The work function and density of states near the Fermi level of films that contain ruthenium from calculations

The table lists the work function and density of states near the Fermi level of 10 films that contain ruthenium. We calculate all values with r2SCAN in GPAW.

\begin{tabular}{lrrrr}
\hline
crystal & crystal structure & film & work function (eV) & DOS within 0.2 eV of the Fermi level (states/eV per atom) \\
\hline
RhRu(001) & C2/m & 16.5 Å & 5.0 & 1.2 \\
RhRu2(001) & C2/m & 12.3 Å & 4.9 & 1.1 \\
NbAlRu2(110) & P4/mmm & 4.4 Å & 4.6 & 1.0 \\
YRu2Si2(100) & I4/mmm & 4.1 Å & 4.3 & 0.9 \\
BaRu2As2(101) & I4/mmm & 7.8 Å & 4.1 & 0.8 \\
TiRuO4(100) & P-42\_1m & 7.0 Å & 6.5 & 0.7 \\
TiTaRu2(110) & P4/mmm & 8.7 Å & 4.6 & 0.6 \\
RuWO4(100) & Cmmm & 13.5 Å & 5.9 & 0.6 \\
AlRu2W(110) & Heusler & 10.7 Å & 4.8 & 0.5 \\
PdRuSiGe(100) & P2\_1 & 14.4 Å & 4.4 & 0.3 \\
\hline
\end{tabular}

We find no clear connection between the work function and the density of states near the Fermi level of these crystals. The highest density of states near the Fermi level we find is that of RhRu(001), 1.2 states/eV per atom, and the lowest density of states near the Fermi level is that of PdRuSiGe(100), 0.3 states/eV per atom.